# Calculated elastic constant C12, mean nearest-neighbour distance and elastic constant C11 of crystals of space group I4/mcm

The elastic constant C12, mean nearest-neighbour distance and elastic constant C11 of 14 crystals of space group I4/mcm are listed in the table below. All values were calculated at the SevenNet-l3i5 level with SevenNet 0.13.0.

\begin{tabular}{lrrr}
\hline
crystal & C12 (GPa) & mean nearest-neighbour distance (Å) & C11 (GPa) \\
\hline
RbO3 & 7 & 1.79 & 23 \\
NaO3 & 32 & 1.67 & 69 \\
InRuSn4 & 43 & 2.91 & 72 \\
Th2Ag & 75 & 3.13 & 87 \\
Ba3HfO5 & 25 & 2.32 & 91 \\
FePb2 & 63 & 2.89 & 96 \\
Th2Al & 74 & 3.10 & 104 \\
In2Ni & 70 & 2.73 & 117 \\
Al5Ru & 90 & 2.57 & 133 \\
Al5Co & 75 & 2.51 & 134 \\
Al5Ni & 76 & 2.53 & 138 \\
WAs2 & 142 & 2.55 & 240 \\
MnSi2 & 134 & 2.35 & 244 \\
W5SiB2 & 255 & 2.33 & 440 \\
\hline
\end{tabular}

The largest mean nearest-neighbour distance in the table is found for Th2Ag (3.13 Å), and the smallest for NaO3 (1.67 Å). No consistent trend linking the elastic constant C12 to the mean nearest-neighbour distance can be identified from the values listed. Although MnSi2 and W5SiB2 have nearly equal values of the mean nearest-neighbour distance, 2.35 Å and 2.33 Å, the elastic constant C12 is 134 GPa for MnSi2 and 255 GPa for W5SiB2.